## Table of bulk modulus and formation energy for crystals of space group Amm2 that contain aluminium

The table lists the bulk modulus and formation energy of 8 crystals of space group Amm2 that contain aluminium, as calculated with PBE in the unnamed code.

```
crystal     bulk modulus (GPa)  formation energy (eV/atom)
TaAlPb2O6                  144                      -2.180
NbAlPb2O6                  146                      -2.095
Al4AsP3                     79                      -0.594
Al4SbAsP2                   68                      -0.429
Al4SbAs2P                   64                      -0.399
AlIn3Sb2P2                  49                      -0.167
Mg5ZnAl2                    46                       0.003
Mg5Al3                      48                       0.013
```

Among the crystals listed, Mg5Al3 has the highest formation energy, at 0.013 eV/atom, and TaAlPb2O6 the lowest, at -2.180 eV/atom. In most cases, the formation energy is lower where the bulk modulus is higher. One departure is seen for NbAlPb2O6, whose bulk modulus of 146 GPa is higher than the 144 GPa of TaAlPb2O6, while its formation energy of -2.095 eV/atom is higher than the -2.180 eV/atom of TaAlPb2O6.